This table collects r2SCAN results for the minimum direct gap and effective electron mass of 6 crystals that contain lithium. I performed the calculations with GPAW 26.7.0. For the crystal structures, I relied on a prior relaxation performed with PBE. I list the mean atomic mass for reference. It follows from the chemical formula rather than from the calculations.

| crystal | minimum direct gap (eV) | mean atomic mass (u) | electron mass (mₑ) |
|---|---|---|---|
| Li8GePbO8 (Amm2) | 2.37 | 25.74 | 0.67 |
| LiTlF4 (R-3m) | 3.41 | 47.89 | 0.65 |
| LiScAs2O7 (C2) | 4.26 | 28.52 | 0.59 |
| Li4CdP2 (R-3m) | 1.71 | 28.87 | 0.54 |
| LiScBi2O7 (C2) | 1.14 | 52.90 | 0.51 |
| LiGaAsI (R3m) | 1.06 | 69.62 | 0.09 |

Of all entries, LiScAs2O7 has the largest minimum direct gap (4.26 eV) and LiGaAsI the smallest (1.06 eV). I observe a tendency for the minimum direct gap to increase along with the effective electron mass, with some exceptions. Compare Li8GePbO8 and LiScAs2O7. The effective electron mass of Li8GePbO8 is larger (0.67 mₑ against 0.59 mₑ), but its minimum direct gap is smaller (2.37 eV against 4.26 eV), contrary to the tendency. Calculations of this type leave open whether each crystal can be made. Several of them are known only on paper.